## Computed band gap, energy above the bulk and ionisation energy for sheets that contain titanium

The following table contains the band gap, energy above the bulk and ionisation energy of 18 sheets that contain titanium. These values were obtained by calculation with PBE+D3(BJ), run in GPAW 26.7.0.

```
crystal	form	band gap (eV)	energy above the bulk (J/m²)	ionisation energy (eV)
TiCdCl6	single layer	2.0	0.18	7.8
Ti2CO2	2 layers	1.0	0.59	6.7
Ti2Sn3S10	single layer	0.9	0.37	6.4
ZrTiSn2S8	2 layers	0.8	0.37	6.6
Zr2HfTiS8	single layer	0.8	0.37	6.4
ZrHfTiS6	single layer	0.7	0.43	6.2
TiSn4S10	2 layers	0.6	0.37	6.5
TiBrN	2 layers	0.6	0.29	6.2
ZrHf2Ti2S10	single layer	0.6	0.44	6.1
Hf2TiS6	2 layers	0.5	0.44	6.1
HfTiS4	2 layers	0.3	0.47	6.0
TiSn2Se2S4	single layer	0.3	0.37	5.8
ZrTi2SnS8	2 layers	0.3	0.43	6.2
TiRhCl6	2 layers	0.2	0.24	5.4
TiSn3Se8	2 layers	0.2	0.38	5.9
Zr2TiSe3S3	2 layers	0.2	0.48	5.5
Hf2TiSe6	single layer	0.0	0.47	5.3
HfTiSe2S2	single layer	0.0	0.47	5.5
```

The band gap and the ionisation energy generally rose together: a larger band gap mostly went with a higher ionisation energy. This tendency did not hold for ZrHf2Ti2S10 and ZrTi2SnS8. Although ZrHf2Ti2S10 had the larger band gap (0.6 eV against 0.3 eV), its ionisation energy of 6.1 eV was lower than the 6.2 eV of ZrTi2SnS8. The tendency was likewise broken by ZrHfTiS6 relative to TiSn4S10. With 0.7 eV, the band gap of ZrHfTiS6 was larger than the 0.6 eV of TiSn4S10, whereas the ionisation energy of ZrHfTiS6 was lower, at 6.2 eV compared with 6.5 eV. Of the crystals in the table, TiCdCl6 had the highest ionisation energy, at 7.8 eV, and Hf2TiSe6 the lowest, at 5.3 eV. For the 5 crystals in the table that contain selenium, the ionisation energy averaged 5.6 eV. The remaining crystals averaged 6.4 eV.